## Table of band gap and mean nearest-neighbour distance for crystals of space group Imm2 that contain phosphorus

The values in the table are computed ones: the band gap and mean nearest-neighbour distance of 13 crystals of space group Imm2 that contain phosphorus, from rev-vdW-DF2 runs in CP2K 2026.2.

| crystal | band gap (eV) | mean nearest-neighbour distance (Å) |
|---|---|---|
| In3SbAsP | 0.000 | 2.683 |
| TaNbAsP | 0.000 | 2.566 |
| TaNbP2 | 0.000 | 2.537 |
| Ga3SbAsP | 0.000 | 2.496 |
| AlIn2As2P | 0.276 | 2.501 |
| AlIn4AsP4 | 0.462 | 2.539 |
| GaIn2P3 | 0.516 | 2.451 |
| Ga2InP3 | 0.881 | 2.411 |
| Al3SbAsP | 1.173 | 2.489 |
| B3As2P | 1.203 | 2.004 |
| B3AsP2 | 1.228 | 1.979 |
| Al2GaAs2P | 1.451 | 2.416 |
| P3N5 | 2.555 | 1.681 |

If you compare two crystals from the table, the one with the larger band gap usually has the smaller mean nearest-neighbour distance. An example that breaks the trend is AlIn4AsP4, which has a larger band gap than Ga3SbAsP (0.462 eV and 0.000 eV) but a mean nearest-neighbour distance that is larger (2.539 Å and 2.496 Å). Al2GaAs2P and B3As2P do not follow the tendency either. With 1.451 eV for Al2GaAs2P and 1.203 eV for B3As2P, the band gap is larger for Al2GaAs2P, while the mean nearest-neighbour distance is larger for Al2GaAs2P, at 2.416 Å against 2.004 Å. A word of caution: whether each of these crystals can be made is not something these calculations show. Some exist only on paper.